Calculated electron affinity and minimum direct gap for films that contain silver

Each row below is one of 7 films that contain silver, with its electron affinity and minimum direct gap as calculated by the unnamed code using r2SCAN+D3(BJ).

```
crystal          crystal structure    film  electron affinity (eV)  minimum direct gap (eV)
Ag2GeTeS2(010)                Imm2  11.9 Å                    4.56                    0.547
Ag2HgGeSe4(100)              I-42m   8.8 Å                    5.16                    0.711
BaAgBi(11-20)             P6_3/mmc   9.8 Å                    3.03                    0.558
Ag2CO3(001)                 P2_1/m  14.8 Å                    5.37                    1.240
Ag2SeO4(001)                  Fddd  12.5 Å                    5.40                    1.108
Ag2SnSeS2(100)              Cmc2_1   6.1 Å                    4.17                    1.908
SrAgBiSe3(010)              P2_1/m   4.2 Å                    3.42                    1.918
```

In this table, minimum direct gap and electron affinity do not appear to be related in any clear way. Of all entries, BaAgBi(11-20) has the smallest electron affinity and Ag2SeO4(001) the largest, at 3.03 eV and 5.40 eV respectively.